Data brief: change in volume per atom, distance to the site's neighbours, density of states near the Fermi level and maximum atomic spin moment of point defects in crystals that contain cobalt

Using HSE06 in the unnamed code, the change in volume per atom, distance to the site's neighbours, density of states near the Fermi level and maximum atomic spin moment were calculated for 7 point defects in crystals that contain cobalt, and the results are tabulated below.

```
crystal	crystal structure	defect	change in volume (%)	mean distance to neighbours (Å)	DOS within 0.4 eV of the Fermi level (states/eV per atom)	max. spin moment of an atom (μB)
Co	fcc	12.5% Hf	14.4	2.628	0.24	1.85
FeCo	CsCl type	12.5% Sc	4.7	2.611	0.31	3.21
AlFeCo2	Heusler	Mn-doped, cell of 32 atoms	1.6	2.546	0.35	3.55
CoPtO2	R-3m	Ni-doped, cell of 28 atoms	1.0	1.980	0.09	1.69
FeCo2Ge	Heusler	25% Ni	-0.4	2.463	0.13	3.31
TaAlCo2	Heusler	Si-doped, cell of 32 atoms	-0.5	2.536	0.14	1.41
FeCo2Si	Heusler	Cu-doped, cell of 32 atoms	-1.1	2.475	0.21	3.25
```

Co with 12.5% Hf has the largest change in volume per atom (14.4 %), while Cu-doped FeCo2Si has the smallest change in volume per atom (-1.1 %). The distance to the site's neighbours and the change in volume per atom broadly move together: crystals with a larger distance to the site's neighbours generally have a larger change in volume per atom. For Si-doped TaAlCo2 and Ni-doped CoPtO2 the order is different: Si-doped TaAlCo2 has the larger distance to the site's neighbours (2.536 Å versus 1.980 Å), while its change in volume per atom (-0.5 %) is smaller than that of Ni-doped CoPtO2 (1.0 %). The distance to the site's neighbours is almost equal for Co with 12.5% Hf and FeCo with 12.5% Sc, at 2.628 Å and 2.611 Å, yet their change in volume per atom differs clearly, 14.4 % against 4.7 %.